This page collects calculated electron affinity, band gap and ionisation energy for 11 films with (11-20) faces. The calculations were carried out in GPAW at the revPBE level. All structures had been relaxed beforehand, with PBE.

| crystal | crystal structure | film | electron affinity (eV) | band gap (eV) | ionisation energy (eV) |
|---|---|---|---|---|---|
| KNaCl2(11-20) | R-3m | 6.4 Å | 1.52 | 4.107 | 5.63 |
| CaClF(11-20) | P6_3/mmc | 3.9 Å | 2.41 | 5.559 | 7.97 |
| BN(11-20) | wurtzite | 7.7 Å | 2.47 | 4.021 | 6.50 |
| MgZnO2(11-20) | P3m1 | 6.6 Å | 3.35 | 2.283 | 5.63 |
| CdS(11-20) | wurtzite | 4.2 Å | 3.52 | 2.567 | 6.09 |
| Zr2Rh2BiSb(11-20) | R3m | 9.0 Å | 3.62 | 0.242 | 3.86 |
| GaInP2(11-20) | P3m1 | 8.1 Å | 3.63 | 1.751 | 5.38 |
| Zn3CdSe2S2(11-20) | P3m1 | 6.0 Å | 3.66 | 2.184 | 5.85 |
| ZnCdSeS(11-20) | P3m1 | 8.2 Å | 3.93 | 1.985 | 5.92 |
| AlInAsP(11-20) | R3m | 10.3 Å | 4.13 | 0.964 | 5.10 |
| Ag2BrCl(11-20) | R-3m | 8.1 Å | 4.42 | 1.244 | 5.66 |

A tendency can be seen for the band gap to be smaller in crystals whose electron affinity is larger. ZnCdSeS(11-20) and Zr2Rh2BiSb(11-20) go against this. Although the electron affinity of ZnCdSeS(11-20) (3.93 eV) is larger than that of Zr2Rh2BiSb(11-20) (3.62 eV), a larger band gap is obtained for ZnCdSeS(11-20): 1.985 eV against 0.242 eV. Among the listed crystals, 3 contain chlorine. Their mean band gap is 3.637 eV, against 2.000 eV for the others.